### Crystals of space group Immm and their calculated density and volume per atom

Below are calculated values of the density and volume per atom for 10 crystals of space group Immm, obtained with PET-OMat-S in UPET. Unlike the other columns, the mean atomic mass comes straight from the chemical formula and was not calculated.

| crystal | density (g/cm³) | volume per atom (Å³) | mean atomic mass (u) |
|---|---|---|---|
| Si3GeO8 | 4.7 | 8.46 | 23.7 |
| Nb2CrCN2 | 7.2 | 10.61 | 46.3 |
| CrNi2 | 8.6 | 10.87 | 56.5 |
| Ni2Cu3 | 9.1 | 11.29 | 61.6 |
| NiCu2 | 9.0 | 11.37 | 61.9 |
| VNi2 | 8.2 | 11.42 | 56.1 |
| Co3Ir2 | 14.9 | 12.51 | 112.2 |
| BaY2PtO5 | 7.1 | 15.25 | 65.6 |
| Ga2Co3Sn2 | 8.5 | 15.42 | 79.1 |
| CrGe2Se3 | 5.6 | 21.55 | 72.4 |

As a rule, though not in every case, the crystals with a larger volume per atom are also those with a higher mean atomic mass. A counterexample is VNi2, whose volume per atom (11.42 Å³) is larger than that of Ni2Cu3 (11.29 Å³) but whose mean atomic mass (56.1 u) is lower than the value for Ni2Cu3 (61.6 u). Of all the crystals listed, CrGe2Se3 has the largest volume per atom (21.55 Å³) and Si3GeO8 the smallest (8.46 Å³).